The table below lists the Poisson's ratio, mean nearest-neighbour distance and Debye temperature of 7 crystals of space group P2_1/c. All values were calculated with MACE-MPA-0 in MACE.

\begin{tabular}{lrrr}
\hline
crystal & Poisson's ratio & mean nearest-neighbour distance (Å) & elastic Debye temperature (K) \\
\hline
GeSnO4 & 0.287 & 1.934 & 607.2 \\
HfVO4 & 0.308 & 1.967 & 542.5 \\
IrWO4 & 0.363 & 2.005 & 384.4 \\
HfTaO4 & 0.368 & 2.049 & 373.1 \\
HfNbO4 & 0.342 & 2.073 & 451.2 \\
Sr2ZrHfO6 & 0.262 & 2.192 & 504.1 \\
SiSnSe4 & 0.326 & 2.507 & 200.4 \\
\hline
\end{tabular}

The Debye temperature was highest for GeSnO4, at 607.2 K, and lowest for SiSnSe4, at 200.4 K. Crystals with a larger mean nearest-neighbour distance generally had a lower Debye temperature. This did not hold for Sr2ZrHfO6 and IrWO4. The mean nearest-neighbour distance of Sr2ZrHfO6, 2.192 Å, exceeded that of IrWO4, 2.005 Å, but the Debye temperature of Sr2ZrHfO6 was higher, at 504.1 K against 384.4 K.